The table below lists 13 single layers with their electron affinity, minimum direct gap and ionisation energy. All values were calculated with PBE+SOC in GPAW. Structure relaxation was done beforehand, using PBEsol.

| crystal | electron affinity (eV) | minimum direct gap (eV) | ionisation energy (eV) |
|---|---|---|---|
| Zr2HfSe6 | 5.1 | 1.0 | 5.30 |
| ZnCdF4 | 4.7 | 4.0 | 8.65 |
| MoS2 | 4.1 | 1.7 | 5.86 |
| HfSeS | 5.1 | 0.6 | 5.58 |
| MoTe2 | 3.7 | 1.0 | 4.74 |
| ZrSe2 | 5.1 | 0.9 | 5.34 |
| Hf2Se3S | 5.0 | 0.4 | 5.38 |
| Hf2SeS3 | 5.1 | 0.8 | 5.84 |
| MoSe2 | 3.7 | 1.4 | 5.20 |
| CaHBr | 2.6 | 4.2 | 6.77 |
| VReS4 | 4.4 | 1.2 | 5.62 |
| CaHCl | 2.5 | 3.9 | 6.39 |
| CaHI | 2.6 | 3.6 | 6.23 |

- Taking only the 3 crystals that contain calcium, the mean electron affinity comes to 2.6 eV. The rest of the table gives 4.6 eV.
- If you compare pairs of crystals, the one with the larger electron affinity mostly has the smaller minimum direct gap.
- Not every pair follows this. For ZnCdF4 the electron affinity is 4.7 eV and the minimum direct gap is 4.0 eV. For MoTe2 they are 3.7 eV and 1.0 eV. So the larger electron affinity here comes with the larger minimum direct gap.
- Another exception is Zr2HfSe6: it has a larger electron affinity than Hf2Se3S (5.1 eV versus 5.0 eV), but its minimum direct gap is larger (1.0 eV versus 0.4 eV).